In this exercise we look at 9 films that contain nickel. For each one, the density of states near the Fermi level and work function were calculated with PBE, using VASP 6.6.1. Keep in mind that the geometries come from an earlier relaxation with PBEsol.

```
crystal,crystal structure,film,DOS within 0.2 eV of the Fermi level (states/eV per atom),work function (eV)
NiRuSi2(110),P4/mmm,4.1 Å,0.45,4.940
NiPtGe2(010),Pmc2_1,11.9 Å,0.51,4.687
AlNiCu(11-20),P3m1,8.0 Å,0.62,4.346
AlNi2Cu(110),Pmm2,4.2 Å,0.71,4.782
CdNiSn2(10-10),P-3m1,7.3 Å,0.56,4.154
Ni2SiGe(010),P2_1/m,6.8 Å,0.43,4.681
HfNiGe2(100),Pmn2_1,5.8 Å,0.58,4.299
AlGaNiRu(110),P4mm,4.2 Å,0.82,4.732
Ni2Cu3(10-11),R-3m,8.6 Å,0.88,4.681
```

The work function and the density of states near the Fermi level do not seem to follow each other here in any clear way.